## Data on maximum gap near the Fermi level, distance to the site's neighbours and change in volume per atom for point defects in crystals that contain boron

The table lists maximum gap near the Fermi level, distance to the site's neighbours and change in volume per atom for 6 point defects in crystals that contain boron, calculated with GFN1-xTB in tblite.

```
crystal  crystal structure                                                               defect  max. gap near the Fermi level (eV)  mean distance to neighbours (Å)  change in volume (%)
BN             zinc blende                                                              3.7% Zn                                8.96                            1.803                 2.931
B2PN                 P-4m2                                                                25% S                                2.40                            1.904                 1.152
BP                   I-4m2  Be-doped, +1.5% biaxial strain in the (001) plane, cell of 32 atoms                                1.96                            2.060                 0.470
B6AsP5                  Cm                                           Se-doped, cell of 24 atoms                                1.38                            2.111                 2.077
BAs            zinc blende                                                             12.5% Te                                1.50                            2.203                 3.131
B3AsP2                Pmm2                                           Si-doped, cell of 24 atoms                                1.41                            2.217                 4.886
```

Crystals with a larger distance to the site's neighbours tend to have a smaller maximum gap near the Fermi level. Against the trend, BAs with 12.5% Te, although its distance to the site's neighbours (2.203 Å) is larger than that of Se-doped B6AsP5 (2.111 Å), has a maximum gap near the Fermi level of 1.50 eV, which is larger than the 1.38 eV of Se-doped B6AsP5.

Across the table, the maximum gap near the Fermi level ranges from 1.38 eV for Se-doped B6AsP5 to 8.96 eV for BN with 3.7% Zn. Mean maximum gap near the Fermi level: 1.43 eV for the 3 crystals that contain arsenic, 4.44 eV for the rest.